# Point defects in crystals that contain ruthenium, with distance to the site's neighbours and change in volume per atom

Here are 13 point defects in crystals that contain ruthenium. The distance to the site's neighbours and change in volume per atom in each row come from SevenNet-l3i5 calculations run in SevenNet 0.13.0.

| crystal | crystal structure | defect | mean distance to neighbours (Å) | change in volume (%) |
|---|---|---|---|---|
| Pt3Ru5 | Pmm2 | 8.33% Au | 2.7733 | 0.43 |
| SrNbRu2Si2 | P4mm | W-doped, cell of 24 atoms | 2.7387 | −0.92 |
| Co3Ru | P6_3/mmc | Fe-doped, cell of 24 atoms | 2.5460 | −0.29 |
| RhRuO4 | P2_1/c | 12.5% As | 2.1888 | 13.96 |
| Ru | hcp | 2.78% Co | 2.6852 | −0.55 |
| Al2CoRu | Heusler | Cd-doped, cell of 32 atoms | 2.6327 | 1.53 |
| Co3RuSi3Ge | R3 | Pt-doped, cell of 32 atoms | 2.6487 | 0.65 |
| RuGeS | Pmn2_1 | Sn-doped, cell of 24 atoms | 2.6149 | 1.59 |
| PaInRu2 | I4/mmm | 12.5% Sn, −0.8% biaxial strain in the (001) plane | 2.9436 | 0.18 |
| NbAlRu2 | Heusler | Ti-doped, cell of 32 atoms | 2.6412 | −0.68 |
| TaRuSb | half-Heusler | Mo-doped, cell of 24 atoms | 2.7106 | 0.30 |
| NiPd2RuGe2 | P-4m2 | Mn-doped, cell of 24 atoms | 2.5219 | −0.84 |
| Al2NiRu | P4/mmm | 12.5% Pd | 2.7567 | −0.14 |

The change in volume per atom ranges from −0.92 % for W-doped SrNbRu2Si2 up to 13.96 % for RhRuO4 with 12.5% As. Between the distance to the site's neighbours and the change in volume per atom there is no clear pattern here.